For 8 silver vacancies, the outward shift of the neighbours and maximum shift of a host atom were calculated with PET-OMAD-S using UPET 0.3.1, and the results are given below.

| crystal | crystal structure | defect | mean outward shift of neighbours (Å) | max. shift of a host atom (Å) |
|---|---|---|---|---|
| InAgAu3 | P3m1 | Ag vacancy, cell of 29 atoms | −0.054 | 0.215 |
| CdAg3 | P6_3/mmc | Ag vacancy, cell of 23 atoms | −0.030 | 0.088 |
| ScZrAgS4 | Imma | Ag vacancy, cell of 27 atoms | −0.051 | 0.084 |
| AlCu2Ag | P3m1 | Ag vacancy, cell of 35 atoms | −0.049 | 0.065 |
| ZrAg | P4/nmm | Ag vacancy, cell of 31 atoms | −0.026 | 0.061 |
| AgAu7 | Fm-3m | Ag vacancy, cell of 31 atoms | −0.042 | 0.042 |
| Ag | fcc | Ag vacancy, cell of 26 atoms | −0.029 | 0.029 |
| YAgAu4 | F-43m | Ag vacancy, cell of 23 atoms | −0.002 | 0.003 |

Among these crystals, the maximum shift of a host atom is largest for the Ag vacancy in InAgAu3 (0.215 Å) and smallest for the Ag vacancy in YAgAu4 (0.003 Å). The maximum shift of a host atom and the outward shift of the neighbours tend to move in opposite directions: a larger maximum shift of a host atom usually goes with a smaller outward shift of the neighbours. The Ag vacancy in CdAg3 and the Ag vacancy in AlCu2Ag break the pattern. The maximum shift of a host atom is 0.088 Å for the Ag vacancy in CdAg3 and 0.065 Å for the Ag vacancy in AlCu2Ag, yet the outward shift of the neighbours of the Ag vacancy in CdAg3, −0.030 Å, is larger than the −0.049 Å of the Ag vacancy in AlCu2Ag.